**Crystals that contain sulfur: longitudinal speed of sound, mean nearest-neighbour distance and formation energy**

We look at 11 crystals that contain sulfur. Their longitudinal speed of sound, mean nearest-neighbour distance and formation energy were calculated with PET-OMAD-S. The code was UPET. Note on the mass column: it is taken from the formula, not from the calculations.

| crystal | structure | longitudinal speed of sound (km/s) | mean nearest-neighbour distance (Å) | formation energy (eV/atom) | mean atomic mass (u) |
|---|---|---|---|---|---|
| CuAg3Ge2S6 | P1 | 4.2 | 2.29 | -0.255 | 60.4 |
| Pd4Te3Se4S | P1 | 3.9 | 2.53 | -0.276 | 96.4 |
| CdHgS2 | P-4m2 | 3.6 | 2.53 | -0.408 | 94.3 |
| ZnCd2HgSe2S2 | R3m | 3.7 | 2.48 | -0.521 | 89.1 |
| SnPb5Se2S4 | C2/m | 3.3 | 2.94 | -0.523 | 120.1 |
| Pb2SeS | P4/mmm | 3.2 | 3.00 | -0.529 | 131.4 |
| TiSn3Se4S4 | Cm | 3.7 | 2.54 | -0.572 | 70.7 |
| MgZn5Te3S3 | P31m | 4.2 | 2.43 | -0.591 | 69.2 |
| RuS2 | Pa-3 | 7.2 | 2.24 | -0.715 | 55.1 |
| Mg4Te3S | Cm | 3.9 | 2.62 | -0.945 | 64.0 |
| MgAl4CdS8 | F-43m | 6.2 | 2.42 | -1.122 | 35.8 |

- Compare mean atomic mass and longitudinal speed of sound. In most cases, the crystal with the higher mean atomic mass has the lower longitudinal speed of sound.
- Compare Pd4Te3Se4S with ZnCd2HgSe2S2. Pd4Te3Se4S has the higher mean atomic mass: 96.4 u against 89.1 u. Its longitudinal speed of sound is higher, though: 3.9 km/s against 3.7 km/s.
- RuS2 has the highest longitudinal speed of sound, at 7.2 km/s. Pb2SeS has the lowest, at 3.2 km/s.

A caveat: calculations of this kind cannot tell us if every crystal here can be made. Some are known only on paper.